Calculations with PET-OMat-S+D3(BJ) in UPET gave the shear modulus, Debye temperature and bulk modulus of 11 crystals that contain indium, which are collected in the table.

```
crystal     structure  shear modulus (GPa)  elastic Debye temperature (K)  bulk modulus (GPa)
In2IBr           C2/m                  8.0                          125.5                18.0
AlGaInSb3          Pm                 23.9                          227.3                47.6
In3AsP2          Imm2                 28.9                          267.2                60.6
InF3             R-3c                 21.2                          280.7                24.5
GaInP2           P3m1                 37.1                          336.2                70.6
YAlIn2N4         Ama2                 49.7                          404.1               134.0
YAlInN3          P2_1                 52.8                          434.9               141.8
In3BN4         Cmc2_1                 71.2                          462.0               149.6
Sc3GaIn2N6         C2                111.8                          620.3               191.3
LaSc6InN8        C2/m                114.1                          660.0               178.8
Sc4AlInN6        Cmmm                143.2                          784.6               200.6
```

The data show that a higher shear modulus is usually found alongside a higher bulk modulus. An exception is found in Sc3GaIn2N6 and LaSc6InN8: the bulk modulus of Sc3GaIn2N6 is higher (191.3 GPa against 178.8 GPa), but its shear modulus of 111.8 GPa is lower than the 114.1 GPa of LaSc6InN8. Whether each of these crystals can actually be prepared is not established by such calculations. Some are known only as computed structures.